Table of density of states near the Fermi level, mean nearest-neighbour distance and density for crystals that contain tungsten

Below are the density of states near the Fermi level, mean nearest-neighbour distance and density of 9 crystals that contain tungsten, all calculated with PBEsol in CP2K.

```
crystal	structure	DOS within 0.2 eV of the Fermi level (states/eV per atom)	mean nearest-neighbour distance (Å)	density (g/cm³)
RuW	P4/nmm	1.111	2.6973	16.100
Nb3Ga2W3	R32	1.024	2.5880	12.616
Ru3W	P6_3/mmc	1.022	2.6740	14.545
TiW3	Ama2	0.868	2.5794	15.678
NbWC2	Pmm2	0.617	2.2003	11.497
TaWC2	R-3m	0.363	2.1872	15.325
TiWSi4	F222	0.333	2.5105	7.000
Sr2CuWO6	I4/m	0.307	2.0620	6.948
HfTi3WC5	R3m	0.234	2.1723	9.011
```

There is a tendency for a higher density of states near the Fermi level to come with a larger mean nearest-neighbour distance. Against this, Nb3Ga2W3 has a higher density of states near the Fermi level than Ru3W (1.024 states/eV per atom against 1.022 states/eV per atom), while its mean nearest-neighbour distance is smaller: 2.5880 Å against 2.6740 Å.